**Results on volume per atom, effective electron mass and density for crystals of space group P-3m1 that contain chlorine**

Listed here are 6 crystals of space group P-3m1 that contain chlorine with their volume per atom, effective electron mass and density, each obtained from a PBE calculation in Quantum ESPRESSO 7.5.

| crystal | volume per atom (Å³) | electron mass (mₑ) | density (g/cm³) |
|---|---|---|---|
| KTlCl2 | 33.5 | 0.469 | 3.898 |
| Rb2ZrWCl6 | 27.5 | 0.089 | 3.980 |
| Na3ICl2 | 26.9 | 0.372 | 2.741 |
| K2ZrWCl6 | 26.3 | 0.089 | 3.571 |
| Na2ZrWCl6 | 26.0 | 0.100 | 3.406 |
| NaAgCl2 | 22.6 | 0.420 | 3.705 |

As far as this table goes, knowing the volume per atom says little about the effective electron mass. Taking the 3 crystals that contain zirconium separately, their mean effective electron mass is 0.093 mₑ, and that of the others 0.420 mₑ. Calculations with PBE tend to give slightly larger volumes than measured, and hence slightly lower densities. From calculations of this kind alone, it cannot be said whether every one of these crystals can be made. Some exist only on paper.